### Table of density of states near the Fermi level, band gap and volume per atom for crystals that contain sodium

None of the numbers below were measured. The density of states near the Fermi level, band gap and volume per atom of these 9 crystals that contain sodium were calculated with PBE in Quantum ESPRESSO. The mean atomic mass is not a calculated result. It follows directly from each crystal's formula.

```json
[
  {"crystal": "Na2Ti2Sb2O", "structure": "I4/mmm", "DOS within 0.2 eV of the Fermi level (states/eV per atom)": 0.5, "band gap (eV)": 0.00, "mean atomic mass (u)": 57.3, "volume per atom (Å³)": 20.7},
  {"crystal": "NaAgH2O2", "structure": "Pm", "DOS within 0.2 eV of the Fermi level (states/eV per atom)": 0.0, "band gap (eV)": 0.00, "mean atomic mass (u)": 27.5, "volume per atom (Å³)": 11.5},
  {"crystal": "NaLiNbSe2", "structure": "P3m1", "DOS within 0.2 eV of the Fermi level (states/eV per atom)": 0.5, "band gap (eV)": 0.00, "mean atomic mass (u)": 56.2, "volume per atom (Å³)": 22.3},
  {"crystal": "NaRu2BiO6", "structure": "P4/mmm", "DOS within 0.2 eV of the Fermi level (states/eV per atom)": 0.6, "band gap (eV)": 0.00, "mean atomic mass (u)": 53.0, "volume per atom (Å³)": 12.1},
  {"crystal": "NaBi", "structure": "P4/mmm", "DOS within 0.2 eV of the Fermi level (states/eV per atom)": 0.4, "band gap (eV)": 0.00, "mean atomic mass (u)": 116.0, "volume per atom (Å³)": 29.0},
  {"crystal": "NaLiNbO2", "structure": "P3m1", "DOS within 0.2 eV of the Fermi level (states/eV per atom)": 0.4, "band gap (eV)": 0.00, "mean atomic mass (u)": 31.0, "volume per atom (Å³)": 13.0},
  {"crystal": "NaYBi", "structure": "I4/mmm", "DOS within 0.2 eV of the Fermi level (states/eV per atom)": 0.4, "band gap (eV)": 0.00, "mean atomic mass (u)": 107.0, "volume per atom (Å³)": 29.5},
  {"crystal": "NaSb", "structure": "P4/mmm", "DOS within 0.2 eV of the Fermi level (states/eV per atom)": 0.3, "band gap (eV)": 0.00, "mean atomic mass (u)": 72.4, "volume per atom (Å³)": 26.4},
  {"crystal": "Na2AgSbO4", "structure": "P-6m2", "DOS within 0.2 eV of the Fermi level (states/eV per atom)": 0.2, "band gap (eV)": 0.00, "mean atomic mass (u)": 42.5, "volume per atom (Å³)": 15.5}
]
```

NaYBi has the largest volume per atom in the table, at 29.5 Å³, and NaAgH2O2 the smallest, at 11.5 Å³. There is a clear tendency here for a larger volume per atom to come with a higher mean atomic mass. The trend does not hold for NaLiNbSe2 and Na2Ti2Sb2O. With 22.3 Å³ against 20.7 Å³, NaLiNbSe2 is the one whose volume per atom is larger, but its mean atomic mass is lower (56.2 u against 57.3 u). On average, the volume per atom is 14.6 Å³ for the 5 crystals that contain oxygen and 26.8 Å³ for the others. Volumes from PBE tend to be a little larger than measured, which makes the densities come out slightly low.